Films that contain zinc: band gap and surface energy

What follows are calculated band gap and surface energy for 13 films that contain zinc. I did the calculations in Quantum ESPRESSO at the PBE level.

| crystal | crystal structure | film | band gap (eV) | surface energy (J/m²) |
|---|---|---|---|---|
| CaZnF4(001) | I4_1/a | 11.2 Å | 4.96 | 0.4 |
| ZnSnAsP(11-20) | R3m | 8.3 Å | 0.38 | 0.5 |
| ZnTe(11-20) | wurtzite | 4.3 Å | 2.70 | 0.2 |
| Nb3ZnNi(110) | I4mm | 4.7 Å | 0.00 | 1.8 |
| ZnGeP2(110) | I-42d | 3.9 Å | 1.32 | 0.6 |
| Zn2CuAg(110) | P4/mmm | 4.3 Å | 0.00 | 0.9 |
| Zn3Cd2TeS4(11-20) | R3m | 6.1 Å | 1.75 | 0.2 |
| Zn3Se2S(10-10) | P6_3mc | 3.4 Å | 2.28 | 0.2 |
| MnZn2Cu(110) | P4/mmm | 5.8 Å | 0.00 | 1.4 |
| MgZn2CdS4(11-20) | P3m1 | 6.0 Å | 2.49 | 0.4 |
| ZnCdO2(010) | Cm | 3.4 Å | 1.44 | 0.6 |
| ZnBi(001) | Pbca | 8.5 Å | 0.25 | 0.1 |
| Ti2ZnPd(110) | P4mm | 6.8 Å | 0.00 | 1.7 |

Of all the crystals here, Nb3ZnNi(110) has the highest surface energy, 1.8 J/m², and ZnBi(001) the lowest surface energy, 0.1 J/m². There is a loose tendency for crystals with a higher surface energy to have a smaller band gap. One case that goes against this is CaZnF4(001) and ZnBi(001): CaZnF4(001) has the higher surface energy of the two (0.4 J/m² against 0.1 J/m²), yet its band gap of 4.96 eV is larger than the 0.25 eV of ZnBi(001). Split by whether they contain sulfur, the crystals give mean surface energies of 0.3 J/m² (those 3) and 0.8 J/m² (the rest).